Calculations with PBEsol in VASP 6.6.1 supply the volume per atom, minimum direct gap and density of 15 crystals that contain tantalum, which the following table sets side by side.

```
crystal	structure	volume per atom (Å³)	minimum direct gap (eV)	density (g/cm³)
Rb3TaO8	I-42m	16.5	3.343	4.7
TaVIn2O8	Amm2	14.2	3.222	5.8
Ta2Se5	Pmmn	31.0	0.850	5.8
CaTaSbO6	F-43m	13.4	3.151	6.1
SrCaTaAlO6	F-43m	11.5	3.558	6.2
Li2TaCo3O8	R-3m	9.5	0.835	6.2
KTa3O8	Pmmn	15.5	3.193	6.3
TaO2F	P4_2/mmc	15.0	2.454	6.4
Ba4Ta2O9	P6_3/m	17.7	4.041	6.6
CaTaNO2	P4/mmm	12.7	0.352	7.0
CaTa2O6	P4_2/mnm	12.6	2.640	7.3
TaInSn2O6	Fm-3m	13.6	1.863	7.7
Ta2ZnO6	C2/m	12.2	3.892	7.9
Ba2LuTaO6	Fm-3m	14.6	3.347	8.3
ScTaPb2O6	C2/m	13.2	2.318	9.2
```

In these crystals, the minimum direct gap does not follow the volume per atom in any clear way. The volume per atom barely separates CaTaNO2 (12.7 Å³) from CaTa2O6 (12.6 Å³). The minimum direct gap does, with 0.352 eV against 2.640 eV. Ba4Ta2O9 has the largest minimum direct gap in the table, 4.041 eV, while CaTaNO2 has the smallest, 0.352 eV.